# Table of maximum gap near the Fermi level, distance to the site's neighbours and change in volume per atom for titanium-doped crystals

Calculations with r2SCAN, carried out in the unnamed plane-wave code, yielded the maximum gap near the Fermi level, distance to the site's neighbours and change in volume per atom of the 14 titanium-doped crystals shown in the table.

| crystal | crystal structure | defect | max. gap near the Fermi level (eV) | mean distance to neighbours (Å) | change in volume (%) |
|---|---|---|---|---|---|
| ZnGaNO | Pca2_1 | Ti-doped, cell of 32 atoms | 1.999 | 1.91 | 1.472 |
| ZnS | P6_3mc | Ti-doped, cell of 32 atoms | 1.955 | 2.43 | 1.261 |
| GaInTe2 | I4/mcm | Ti-doped, cell of 32 atoms | 0.218 | 2.64 | 0.852 |
| ScVO4 | I4_1/amd | Ti-doped, cell of 48 atoms | 2.954 | 1.80 | 0.840 |
| GaInAg2Te4 | I-4 | Ti-doped, cell of 40 atoms | 0.501 | 2.69 | 0.471 |
| Al6SbAs5 | P3m1 | Ti-doped, cell of 48 atoms | 0.431 | 2.52 | 0.469 |
| WO3 | P4/nmm | Ti-doped, cell of 32 atoms | 1.440 | 1.90 | 0.060 |
| BiVO4 | I4_1/amd | Ti-doped, cell of 36 atoms | 2.510 | 1.82 | -0.467 |
| Sc2O3 | C2/m | Ti-doped, cell of 45 atoms | 3.072 | 2.08 | -0.509 |
| AlGa2InAs4 | P-4m2 | Ti-doped, cell of 32 atoms | 0.334 | 2.52 | -0.777 |
| BaHfN2 | P4/nmm | Ti-doped, cell of 32 atoms | 1.531 | 2.06 | -1.330 |
| Sc3AlN4 | R-3m | Ti-doped, cell of 32 atoms | 0.491 | 2.14 | -1.357 |
| Y2ScInN4 | I-4m2 | Ti-doped, cell of 32 atoms | 1.148 | 2.22 | -1.504 |
| YScInN3 | P3m1 | Ti-doped, cell of 24 atoms | 1.321 | 2.24 | -3.032 |

A general tendency is observed for the distance to the site's neighbours to fall as the maximum gap near the Fermi level rises. The tendency is not followed by Ti-doped ZnS and Ti-doped Sc3AlN4. Although the maximum gap near the Fermi level of Ti-doped ZnS is larger (1.955 eV against 0.491 eV), its distance to the site's neighbours is larger than that of Ti-doped Sc3AlN4 (2.43 Å against 2.14 Å).